Crystals that contain oxygen: minimum optical phonon frequencies

The table below lists the minimum optical phonon frequencies of 9 crystals that contain oxygen, calculated with PBEsol in GPAW. The mean atomic mass needs no calculation of this kind, since it follows from the formula of each crystal.

```
crystal                    mean atomic mass (u)  min. optical phonon at Γ (cm⁻¹)
GeCO4 (F-43m)                              24.8                             −261
BaCu2O2 (I4/mmm)                           59.3                             −243
SrZrTiPbO6 (F-43m)                         53.0                             −142
SnSiO4 (P-4m2)                             35.1                               90
NaSbO3 (P4/mbm)                            38.5                               99
Sr2PtSO6 (C2/m)                            49.8                              105
MgGeO3 (C2/m)                              29.0                              134
LaAlO3 (cubic perovskite)                  42.8                              148
BaO2 (I4/mmm)                              56.4                              164
```

Of all the crystals here, BaO2 has the highest minimum optical phonon frequency (164 cm⁻¹), while GeCO4 has the lowest (−261 cm⁻¹). I don't see a clear connection between the minimum optical phonon frequency and the mean atomic mass in these results.

A negative entry in the phonon frequencies is not an error. It marks an imaginary frequency, which means this form of the structure is not stable.